Calculated elastic constant C13, elastic constant C44, longitudinal speed of sound and Young's modulus of crystals that contain scandium

Calculations with MACE at the MACE-MPA-0 level furnish the elastic constant C13, elastic constant C44, longitudinal speed of sound and Young's modulus of the 7 crystals that contain scandium collected in the following table.

<table>
<tr><th>crystal</th><th>structure</th><th>C13 (GPa)</th><th>C44 (GPa)</th><th>longitudinal speed of sound (km/s)</th><th>Young's modulus (GPa)</th></tr>
<tr><td>LuScO3</td><td>R3m</td><td>101.0</td><td>69.61</td><td>5.920</td><td>163</td></tr>
<tr><td>La2ScInO6</td><td>P4/mmm</td><td>79.5</td><td>55.03</td><td>6.361</td><td>194</td></tr>
<tr><td>Sc2AlCo</td><td>P4/mmm</td><td>68.7</td><td>59.13</td><td>6.011</td><td>123</td></tr>
<tr><td>MgScGa3CdO8</td><td>R3m</td><td>94.2</td><td>50.24</td><td>6.623</td><td>156</td></tr>
<tr><td>ScAlCu2O4</td><td>P-3m1</td><td>87.5</td><td>25.59</td><td>6.587</td><td>132</td></tr>
<tr><td>Sc2AlGa3P5N</td><td>P31m</td><td>61.0</td><td>21.18</td><td>5.104</td><td>41</td></tr>
<tr><td>Sc2AlGa3P6</td><td>P31m</td><td>56.2</td><td>22.70</td><td>5.764</td><td>67</td></tr>
</table>

The Young's modulus is highest for La2ScInO6, with 194 GPa, and lowest for Sc2AlGa3P5N, with 41 GPa. A higher Young's modulus tends to accompany a higher elastic constant C13 in this table. Compare La2ScInO6 with MgScGa3CdO8: the Young's modulus is higher for La2ScInO6 (194 GPa, against 156 GPa), whereas the elastic constant C13 is lower (79.5 GPa, against 94.2 GPa). A mean Young's modulus of 161 GPa is found for the 4 crystals that contain oxygen, and one of 77 GPa for the remaining crystals.